# Calculated band gaps for crystals that contain phosphorus

The values in the table were obtained from HSE06+D3(BJ) calculations in VASP 6.6.1 and cover the band gaps of 10 crystals that contain phosphorus. The crystal structures had been relaxed beforehand with PBEsol. No calculation was needed for the mean atomic mass, which followed from the formula.

| crystal | structure | band gap (eV) | mean atomic mass (u) |
|---|---|---|---|
| Si2As3PO14 | P1 | 4.7 | 26.8 |
| AlGa3P4 | P-43m | 2.3 | 45.0 |
| Na3PSe4 | I-43m | 2.0 | 52.0 |
| In2AsP | R3m | 0.8 | 83.9 |
| AlB3As2P2 | Cm | 0.7 | 33.9 |
| TlCuSn2P4 | I-4 | 0.7 | 78.7 |
| In5SbAs2P2 | I-4m2 | 0.6 | 90.8 |
| In2SbP | P-4m2 | 0.4 | 95.6 |
| Al3Tl3Sb2AsP3 | P31m | 0.3 | 92.1 |
| In2PN | P-4m2 | 0.0 | 68.7 |

The largest band gap in the table was found for Si2As3PO14 (4.7 eV), the smallest band gap for In2PN (0.0 eV). Across the table, the band gap was generally smaller for crystals whose mean atomic mass was higher. In5SbAs2P2 did not follow this tendency. Its mean atomic mass was higher than that of In2PN (90.8 u against 68.7 u), yet its band gap was larger, at 0.6 eV against 0.0 eV.